Calculated band gaps of crystals of space group Imma

For 15 crystals of space group Imma, the band gaps listed here were obtained from calculations with LAK, carried out in VASP. All structures used here were first relaxed with PBE. The mean atomic mass given in the table is determined by the composition alone and does not derive from the calculations.

| crystal | mean atomic mass (u) | band gap (eV) |
|---|---|---|
| TiSnS4 | 49 | 0.48 |
| MgZnGeO4 | 32 | 2.73 |
| MgZnSiO4 | 26 | 3.96 |
| Sn | 119 | 0.00 |
| AlInO3 | 38 | 2.53 |
| BaSrI2F2 | 86 | 4.95 |
| LaMnCo | 84 | 0.00 |
| Sc3GaN4 | 33 | 0.99 |
| GaTlAu | 157 | 0.00 |
| HfVMn | 95 | 0.00 |
| LaAlRu | 89 | 0.00 |
| Mg2SnO4 | 33 | 3.35 |
| TiBrCl | 54 | 1.95 |
| Sn2BiSbO7 | 62 | 2.49 |
| HfFeNi | 98 | 0.00 |

Crystals with a larger band gap tend, on the whole, to have a lower mean atomic mass. Compare BaSrI2F2 and Sc3GaN4: the band gap is larger for BaSrI2F2 (4.95 eV against 0.99 eV), whereas the mean atomic mass of BaSrI2F2 is higher (86 u against 33 u). This does not follow the tendency. Of the crystals listed, 3 contain magnesium. Their mean band gap is 3.35 eV, compared with 1.12 eV for the others.

Some of these crystals exist only on paper, and calculations of this type do not indicate whether all of them can be produced.